What follows is a table of 13 crystals that contain chromium. The density, formation energy and mean nearest-neighbour distance in it were calculated at the MACE-MPA-0 level with MACE. The mean atomic mass isn't a calculated result. It follows directly from the chemical formula.

| crystal | structure | mean atomic mass (u) | density (g/cm³) | formation energy (eV/atom) | mean nearest-neighbour distance (Å) |
|---|---|---|---|---|---|
| CrW | Cmmm | 118 | 13.828 | 0.1151 | 2.60 |
| CrSb | NiAs type | 87 | 6.795 | 0.0906 | 2.77 |
| NbCrSiC | Pmm2 | 46 | 6.302 | −0.0600 | 2.22 |
| CrP | rock salt | 41 | 5.129 | −0.1860 | 2.38 |
| Cr2NiTe4 | C2/m | 96 | 6.946 | −0.1946 | 2.70 |
| CrRuAs2 | Pmc2_1 | 76 | 8.267 | −0.2140 | 2.45 |
| CrMoB4 | Immm | 32 | 6.325 | −0.3141 | 1.94 |
| CrWN2 | P3m1 | 66 | 11.909 | −0.3539 | 2.09 |
| Cr3Ag2TeS6 | P-62m | 58 | 5.431 | −0.4441 | 2.41 |
| CrP | NiAs type | 41 | 5.542 | −0.4825 | 2.33 |
| Ta2Cr3CN4 | P3m1 | 59 | 10.186 | −0.4974 | 2.10 |
| Nb2Cr2CN | P2_1/m | 53 | 7.577 | −0.5694 | 2.03 |
| Ti3Cr3C2N4 | P3m1 | 32 | 5.932 | −0.8859 | 2.03 |

The density ranges from 5.129 g/cm³ for CrP (rock salt) up to 13.828 g/cm³ for CrW. On the whole, mean atomic mass and density rise together here. Where the mean atomic mass is higher, the density is usually higher as well.

Compare Cr3Ag2TeS6 with CrMoB4. Although Cr3Ag2TeS6 has the higher mean atomic mass, 58 u against 32 u, its density of 5.431 g/cm³ is lower than that of CrMoB4, 6.325 g/cm³. Although Cr3Ag2TeS6 has the heavier atoms, it is less dense than CrMoB4, because its volume per atom is 17.63 Å³ compared with 8.37 Å³. Density is mass over volume, and here the volume wins. A further case is CrSb against Ta2Cr3CN4. With 87 u against 59 u, CrSb has the higher mean atomic mass, but its density is lower: 6.795 g/cm³ against 10.186 g/cm³. CrSb is less dense than Ta2Cr3CN4 despite having heavier atoms. With a volume per atom of 21.23 Å³ against 9.55 Å³, the extra room explains the difference. Cr3Ag2TeS6 and Ta2Cr3CN4 have nearly the same mean atomic mass (58 u and 59 u), but their density differs clearly: 5.431 g/cm³ against 10.186 g/cm³.